# Crystals that contain bromine: effective electron mass and band gap

For 8 crystals that contain bromine, I calculated the effective electron mass and band gap with LDA in GPAW. The results are in the table below. All structures had first been relaxed with r2SCAN+D3(BJ), and the calculations were made on those. The column for mean atomic mass requires no calculation, since it follows from the formula.

```
crystal           electron mass (mₑ)  band gap (eV)  mean atomic mass (u)
BiBr3 (C2/m)                   0.635          2.543                 112.2
BiSBr (Pnma)                   0.385          1.800                 107.0
SrSnBr4 (P4/nmm)               0.527          2.330                  87.7
GeBr4 (P2_1/c)                 1.573          2.700                  78.4
SbSBr (Pnma)                   0.375          1.563                  77.9
Be2Br3Cl (Cm)                  0.305          5.119                  48.9
BeBrCl (Ima2)                  0.324          5.519                  41.5
Be2BrCl3 (Cm)                  0.343          5.731                  34.0
```

The band gap and the mean atomic mass tend to move in opposite directions: crystals with a larger band gap mostly show a lower mean atomic mass. For BiBr3 and SbSBr the tendency is reversed. The band gap is 2.543 eV for BiBr3 and 1.563 eV for SbSBr, while the mean atomic mass is 112.2 u and 77.9 u, so that the mean atomic mass of BiBr3 is higher despite its larger band gap. The band gap ranges from 1.563 eV for SbSBr to 5.731 eV for Be2BrCl3. Taking separately the 3 crystals that contain chlorine, I find a mean band gap of 5.456 eV, compared with 2.187 eV for the other crystals.